The table lists 15 crystals that contain platinum together with their elastic constant C13, elastic constant C11, elastic constant C33 and Young's modulus. All values were calculated with MACE-MPA-0 in MACE.

```
crystal                 C13 (GPa)  C11 (GPa)  C33 (GPa)  Young's modulus (GPa)
TiCo3Pt3Mo (P-4m2)          177.8      366.5      345.9                  298.8
NbPt2 (I4/mmm)              167.2      269.6      464.9                  132.7
PtMo2 (R32)                 166.2      359.6      434.3                  229.5
FePt (P4/mmm)               162.5      391.4      246.5                  230.6
NbAl2Pt (I-4m2)             151.4      226.4      271.0                  156.9
Mn2Ni9Pt (P4/mmm)           150.4      281.2      272.8                  245.7
Co2PtRu2Si10 (R3m)          148.6      189.9      227.0                   55.6
CoPt3Si4 (I4mm)             146.9      296.0      415.2                  195.7
LiFePt2 (P4/mmm)            141.9      240.3      176.0                  165.9
CoPdPt2Si8 (R-3m)           139.5      164.2      223.5                   64.2
Cu9Pt2Rh (P4/mmm)           131.6      185.1      187.9                  149.5
PdPt5Si5Ge (Pmm2)           126.5      224.8      388.5                  174.2
Ni2PtTeO6 (R3)              114.3      230.7      193.1                  136.0
PtPb (NiAs type)             56.7      100.1      190.4                   71.9
Sr4AuPt3As4 (P6_3/mmc)       33.4      148.6       92.1                   87.7
```

For TiCo3Pt3Mo the Young's modulus is 298.8 GPa, the highest value in the table. For Co2PtRu2Si10 it is 55.6 GPa, the lowest value. A tendency appears when we sort by the Young's modulus. As the Young's modulus becomes higher, the elastic constant C11 mostly becomes higher. PdPt5Si5Ge and NbPt2 run against this tendency. Although PdPt5Si5Ge has the higher Young's modulus (174.2 GPa, compared with 132.7 GPa for NbPt2), its elastic constant C11 of 224.8 GPa is lower than the 269.6 GPa of NbPt2. We find the same kind of exception for Sr4AuPt3As4 and Co2PtRu2Si10. Here Sr4AuPt3As4 has the higher Young's modulus, 87.7 GPa compared with 55.6 GPa. Its elastic constant C11 should then follow the tendency. Instead, the elastic constant C11 of Sr4AuPt3As4 is lower, at 148.6 GPa compared with 189.9 GPa for Co2PtRu2Si10.